## A comparison of work function, surface energy and density of states near the Fermi level across films that contain ruthenium

Calculations with PBE in SIESTA provide the work function, surface energy and density of states near the Fermi level of the 15 films that contain ruthenium shown in the table below.

\begin{tabular}{lrrrrr}
\hline
crystal & crystal structure & film & work function (eV) & surface energy (J/m²) & DOS within 0.2 eV of the Fermi level (states/eV per atom) \\
\hline
NiCuRu2(11-20) & R-3m & 3.9 Å & 4.042 & 2.63 & 1.84 \\
NiRu(11-20) & R-3m & 9.2 Å & 4.228 & 2.70 & 1.84 \\
NiIrRu2Ge2(001) & P-4m2 & 18.7 Å & 4.402 & 1.51 & 1.43 \\
Mn2Ru3(001) & Immm & 19.9 Å & 3.981 & 2.85 & 1.23 \\
RuMo(11-20) & WC type & 8.3 Å & 3.767 & 2.72 & 1.05 \\
NiPd2RuGe2(100) & P4/nmm & 3.6 Å & 4.532 & 1.44 & 1.02 \\
Cu2Ru(001) & I4/mmm & 5.8 Å & 4.412 & 1.96 & 0.88 \\
Hf2NiRu(110) & P4/mmm & 9.1 Å & 3.697 & 1.99 & 0.83 \\
TiTaCoRu(110) & P4mm & 6.5 Å & 4.138 & 2.31 & 0.79 \\
ZrNiRuSi2(100) & I-4m2 & 7.7 Å & 4.249 & 2.43 & 0.75 \\
RuWO4(100) & Cmmm & 13.6 Å & 5.501 & 1.27 & 0.59 \\
LiGa2Ru(110) & Heusler & 10.7 Å & 3.993 & 1.06 & 0.45 \\
NiRuSiGe(001) & P2\_1/m & 6.5 Å & 4.521 & 1.58 & 0.45 \\
NiRuSi4(101) & P4/mmm & 12.8 Å & 4.893 & 1.06 & 0.32 \\
ZnRuB4(110) & Pmm2 & 4.9 Å & 4.183 & 1.01 & 0.27 \\
\hline
\end{tabular}

A similar surface energy does not guarantee a similar density of states near the Fermi level: NiRu(11-20) and RuMo(11-20), at 2.70 J/m² and 2.72 J/m², have a density of states near the Fermi level of 1.84 states/eV per atom and 1.05 states/eV per atom respectively. As a rule, though with some exceptions, the crystals with a higher surface energy are also those with a higher density of states near the Fermi level. One departure concerns ZrNiRuSi2(100) and NiIrRu2Ge2(001). With a surface energy of 2.43 J/m², ZrNiRuSi2(100) exceeds NiIrRu2Ge2(001) (1.51 J/m²), while its density of states near the Fermi level, at 0.75 states/eV per atom, is lower than that of NiIrRu2Ge2(001), at 1.43 states/eV per atom. Separating out the 3 crystals that contain silicon gives a mean density of states near the Fermi level of 0.51 states/eV per atom for this group and 1.02 states/eV per atom for the others.